### Calculated minimum direct gaps for crystals of space group R32

The minimum direct gaps given here for 6 crystals of space group R32 were obtained by calculation, using HSE06 as implemented in the unnamed code. The calculations use structures that had first been relaxed with PBEsol. The mean atomic mass depends only on the formula and is listed for reference, not as a calculated result.

| crystal | minimum direct gap (eV) | mean atomic mass (u) |
|---|---|---|
| SrSc2TiO6 | 3.7 | 32 |
| YAlO3 | 6.0 | 33 |
| SrSc2ZrO6 | 4.7 | 36 |
| SrSc2HfO6 | 4.5 | 45 |
| YInO3 | 4.4 | 50 |
| LaLuIn2O6 | 4.3 | 64 |

The mean atomic mass does not follow the minimum direct gap in any clear way here. Along SrSc2TiO6 3.7 eV, SrSc2ZrO6 4.7 eV, SrSc2HfO6 4.5 eV, where one element is exchanged for the one below it in the same group, the minimum direct gap changes direction along the way.